# Electron affinity and ionisation energy in sheets that contain tellurium

The following table gives electron affinity and ionisation energy for 15 sheets that contain tellurium. Each value is a calculated one. The method is PBE0@PBE, and the program is GPAW 26.7.0. These calculations start from structures relaxed beforehand with PBE+D3(BJ).

| crystal | form | electron affinity (eV) | ionisation energy (eV) |
|---|---|---|---|
| Sb2TeSe2 | 2 layers | 4.28 | 5.484 |
| Ga2TeSe | 2 layers | 3.70 | 6.071 |
| Bi2Te3 | 3 layers | 4.09 | 5.277 |
| Bi2Te2Se | 2 layers | 4.26 | 5.469 |
| MoTeSe | 2 layers | 2.95 | 4.636 |
| CdPbTe2 | 3 layers | 4.15 | 5.935 |
| As2Te3 | 2 layers | 3.81 | 5.247 |
| Bi5SbTe9 | single layer | 3.83 | 5.847 |
| BiSbTeSe2 | parallel, Se over Te | 4.29 | 5.748 |
| BiSbTe2Se | 3 layers | 4.24 | 5.150 |
| BiSbTe3 | single layer | 3.79 | 5.649 |
| TeI | single layer | 4.04 | 6.245 |
| MoTeS | single layer | 3.28 | 5.612 |
| GaTe | turned 180°, Te over Ga | 3.54 | 5.511 |
| Bi2TeSe2 | 3 layers | 4.42 | 6.028 |

The ionisation energy and the electron affinity show no clear relation in this table.